How films that contain silicon compare: density of states near the Fermi level and work function

This table covers 17 films that contain silicon. Its columns show the density of states near the Fermi level and work function. Each value is the result of a calculation with PW91, done in SIESTA 5.4.2. The crystal structures were relaxed beforehand with a different method, PBE.

```
crystal          crystal structure                     film  DOS within 0.2 eV of the Fermi level (states/eV per atom)  work function (eV)
TiTaSi2(100)                     –   7 Å, Ta at the surface                                                       0.68                 3.8
Ti2CoNiSi2(100)             Pmn2_1                    3.7 Å                                                       0.86                 4.3
ZrHfSi2(010)                P2_1/m                    5.7 Å                                                       0.40                 3.6
PdSi(100)                     Pnma                   11.2 Å                                                       0.42                 4.8
CoNi2Si6(100)               I4/mmm                    7.6 Å                                                       0.27                 4.8
TiIrSi2(100)                Pmn2_1                    7.9 Å                                                       0.58                 4.6
WSiGe(010)                    Cmcm                    4.0 Å                                                       0.40                 4.3
SiGe4C3(11-20)                P3m1                    5.0 Å                                                       0.27                 4.5
TaWSi4(100)                   C2/m                   16.0 Å                                                       0.43                 4.2
ZrTiSi2(100)                     –   7 Å, Zr at the surface                                                       0.58                 3.3
TiNiSi(010)                   Pnma                    5.5 Å                                                       1.23                 4.2
TiMoSi4(110)                  F222                    6.1 Å                                                       0.61                 4.1
HfSi2(110)                    Cmcm                   10.7 Å                                                       0.35                 3.0
Si2GeC(11-20)                  R3m                    7.1 Å                                                       0.20                 4.6
W3Si4As2(001)                    –  12 Å, As at the surface                                                       0.72                 4.9
Ni2SiGe(010)                P2_1/m                    6.8 Å                                                       0.44                 4.4
TiSiGe(001)                   C2/c                    6.5 Å                                                       0.99                 3.8
```

The density of states near the Fermi level and the work function show no clear link in this table.